Calculated minimum direct gap and minimum optical phonon frequency for crystals that contain tin

The table contains 14 crystals that contain tin together with their minimum direct gap and minimum optical phonon frequency, which were calculated with PBE+D3 in CP2K 2026.2.

```
crystal          minimum direct gap (eV)  min. optical phonon at Γ (cm⁻¹)
SnSiO4 (Cmmm)                      1.633                           136.13
SiSnC2 (P6_3mc)                    2.984                            85.20
ZnSnBr6 (R3)                       1.693                            63.07
SnPbBr6 (R3)                       1.446                            29.49
SnSeS (P6_3mc)                     0.945                            23.15
SnPbCl6 (R3)                       2.420                            36.40
SnO (P4/nmm)                       1.988                           106.57
SnSeS (P2/m)                       0.896                            65.11
SiSn (R-3m)                        0.455                            54.34
SnO2 (R32)                         2.079                           -65.45
SiSn3C4 (P-43m)                    1.893                           142.17
SnPbO2 (P4mm)                      1.872                            94.72
CaGaSnH (P3m1)                     0.799                           123.33
Sn4SeS7 (P3m1)                     1.238                            69.05
```

SiSn3C4 came out with the highest minimum optical phonon frequency, 142.17 cm⁻¹, and SnO2 with the lowest minimum optical phonon frequency, -65.45 cm⁻¹. Sorting the crystals by minimum optical phonon frequency did not bring them into any recognisable order of minimum direct gap. For the 4 crystals that contain silicon, the mean minimum optical phonon frequency came to 104.46 cm⁻¹, compared with 54.54 cm⁻¹ for all the others. A negative entry in the phonon table marked an imaginary frequency. We took this to mean that the structure was not stable as it was set up.